The densities of states near the Fermi level given here for 8 crystals that contain germanium were obtained by calculation, with AM05 as the method and Elk as the code. Structural relaxation was carried out earlier with PBE, and the relaxed structures served as input for these calculations. While the other values are calculated, the mean atomic mass is simply obtained from the chemical formula.

```
crystal,structure,mean atomic mass (u),DOS within 0.2 eV of the Fermi level (states/eV per atom)
GePb7,P-43m,190.38,0.30
ScGe,Cmcm,58.79,0.51
SiGe2Pb3,P3m1,132.49,0.16
TaGe,zinc blende,126.79,0.86
Ni2RuGe,Heusler,72.77,1.37
Co3W3Si2Ge,P-6,95.24,1.08
Ti3Co3Si2Ge,P-6,49.91,0.82
Ni4Si3Ge,Pm,48.96,0.27
```

In this table, mean atomic mass and density of states near the Fermi level show no clear relation to each other.